Below you will find mean nearest-neighbour distance, band gap and density of states near the Fermi level of 9 crystals that contain tellurium. The numbers come from WC calculations run in GPAW.

| crystal | structure | mean nearest-neighbour distance (Å) | band gap (eV) | DOS within 0.2 eV of the Fermi level (states/eV per atom) |
|---|---|---|---|---|
| PdTe | rock salt | 2.7552 | 0.000 | 0.61 |
| HgTe | rock salt | 3.0088 | 0.000 | 0.56 |
| PdTe2 | CdI2 type | 2.6981 | 0.000 | 0.49 |
| CdTe | rock salt | 2.9950 | 0.000 | 0.44 |
| Ga2TeS | R-3m | 2.7105 | 0.000 | 0.43 |
| Zn2TeSe | P-6m2 | 2.7103 | 0.000 | 0.22 |
| BeTe | NiAs type | 2.6613 | 0.000 | 0.17 |
| Cu2Ag2TeSe | P4mm | 2.6704 | 0.000 | 0.14 |
| Bi2TeO2 | I4/mmm | 2.5482 | 0.000 | 0.05 |

In most cases a larger mean nearest-neighbour distance goes along with a higher density of states near the Fermi level. Compare Ga2TeS with PdTe2: Ga2TeS has the larger mean nearest-neighbour distance, 2.7105 Å against 2.6981 Å, and still its density of states near the Fermi level is lower, 0.43 states/eV per atom against 0.49 states/eV per atom. Of all the crystals listed, HgTe has the largest mean nearest-neighbour distance (3.0088 Å) and Bi2TeO2 the smallest (2.5482 Å).